## Magnesium-doped crystals that contain selenium and their calculated distance to the site's neighbours and substitution energy

Calculations with the unnamed plane-wave code at the r2SCAN level supply the distance to the site's neighbours and substitution energy of the 8 magnesium-doped crystals that contain selenium assembled in the table.

```
crystal	crystal structure	defect	mean distance to neighbours (Å)	substitution energy (eV)
Zn3Cd2Se4S	R3m	Mg-doped, cell of 40 atoms	2.483	-1.6
AlCuSiSe4	Ama2	Mg-doped, cell of 42 atoms	2.541	-2.1
Ga2Ag2TeSe3	Fmm2	Mg-doped, cell of 32 atoms	2.615	-1.0
KNi2Se2	I4/mmm	Mg-doped, cell of 25 atoms	2.534	-1.7
Cd6Se5S	R3	Mg-doped, cell of 24 atoms	2.575	-1.4
Cd2TeSe	P3m1	Mg-doped, cell of 32 atoms	2.715	-1.1
Bi3SbSe3	P2_1/m	Mg-doped, cell of 28 atoms	2.857	-1.1
InAgSe2	I-42d	Mg-doped, cell of 32 atoms	2.613	-1.4
```

Taken together, the entries show the substitution energy growing with the distance to the site's neighbours in most cases, so that a larger distance to the site's neighbours mostly goes with a higher substitution energy. A counterexample is provided by Mg-doped AlCuSiSe4, whose distance to the site's neighbours is larger than that of Mg-doped Zn3Cd2Se4S (2.541 Å against 2.483 Å) while its substitution energy is lower (-2.1 eV against -1.6 eV). The substitution energy spans the range from -2.1 eV for Mg-doped AlCuSiSe4 to -1.0 eV for Mg-doped Ga2Ag2TeSe3.